**Calculated density and formation energy of crystals of space group Cmmm that contain chlorine**

For 7 crystals of space group Cmmm that contain chlorine, the density and formation energy listed here come from calculations with PET-OMat-S, carried out in UPET 0.3.1. The mean atomic mass shown alongside follows from the formula alone and is not a calculated result.

```json
[
  {"crystal": "Li2MnCl4", "density (g/cm³)": 2.46, "formation energy (eV/atom)": -1.679, "mean atomic mass (u)": 30.09},
  {"crystal": "Li6ICl5", "density (g/cm³)": 2.51, "formation energy (eV/atom)": -1.813, "mean atomic mass (u)": 28.82},
  {"crystal": "Rb2Ca2BrCl5", "density (g/cm³)": 2.56, "formation energy (eV/atom)": -2.355, "mean atomic mass (u)": 50.82},
  {"crystal": "Li2FeCl4", "density (g/cm³)": 2.57, "formation energy (eV/atom)": -1.500, "mean atomic mass (u)": 30.22},
  {"crystal": "Li6IBrCl4", "density (g/cm³)": 2.74, "formation energy (eV/atom)": -1.765, "mean atomic mass (u)": 32.52},
  {"crystal": "Cs3RbCl4", "density (g/cm³)": 3.61, "formation energy (eV/atom)": -2.060, "mean atomic mass (u)": 78.25},
  {"crystal": "VNCl", "density (g/cm³)": 4.04, "formation energy (eV/atom)": -0.665, "mean atomic mass (u)": 33.47}
]
```

Of all the crystals listed, VNCl has the highest density, namely 4.04 g/cm³, and Li2MnCl4 the lowest, namely 2.46 g/cm³. There is a general trend linking the two properties. Crystals whose mean atomic mass is higher mostly have a density that is higher too. The trend does not always hold. Rb2Ca2BrCl5 has a higher mean atomic mass than Li6IBrCl4 (50.82 u against 32.52 u), yet its density is lower: 2.56 g/cm³ compared with 2.74 g/cm³. Density is mean atomic mass divided by volume per atom, so heavier atoms do not guarantee a denser crystal if they are spread out enough. That is what happens with Rb2Ca2BrCl5: its volume per atom is 32.95 Å³, while that of Li6IBrCl4 is 19.72 Å³. The 4 crystals in the table that contain lithium have a mean density of 2.57 g/cm³, compared with 3.40 g/cm³ for the rest.